Ionisation energy and minimum direct gap in films that contain tellurium

Using SIESTA and the PBEsol method, we computed the ionisation energy and minimum direct gap for 8 films that contain tellurium, and the table gathers them in one place. The crystal structures used here had been relaxed beforehand with a different method, PBE.

```
crystal	crystal structure	film	ionisation energy (eV)	minimum direct gap (eV)
Ca4TeCI2(010)	C2/m	8.3 Å	2.85	1.2
ZnCd4Te5(100)	Imm2	4.6 Å	5.43	2.2
In2TeS(100)	Pmn2_1	4.3 Å	5.45	1.4
Zn4CdTeS4(010)	R3m	6.0 Å	5.68	2.1
Ge2TeS(010)	Cm	6.0 Å	5.02	1.0
MgZn4Te4Se(100)	Imm2	4.4 Å	5.49	2.2
Mg4TeSe3(11-20)	R3m	4.3 Å	6.07	3.2
BeTe(11-20)	wurtzite	4.0 Å	5.97	3.0
```

There is a general tendency in the table for a larger minimum direct gap to go along with a higher ionisation energy. Compare ZnCd4Te5(100) and Zn4CdTeS4(010): the minimum direct gap is larger for ZnCd4Te5(100) (2.2 eV, against 2.1 eV), while the ionisation energy is lower (5.43 eV, against 5.68 eV). The ionisation energy ranges from 2.85 eV for Ca4TeCI2(010) up to 6.07 eV for Mg4TeSe3(11-20).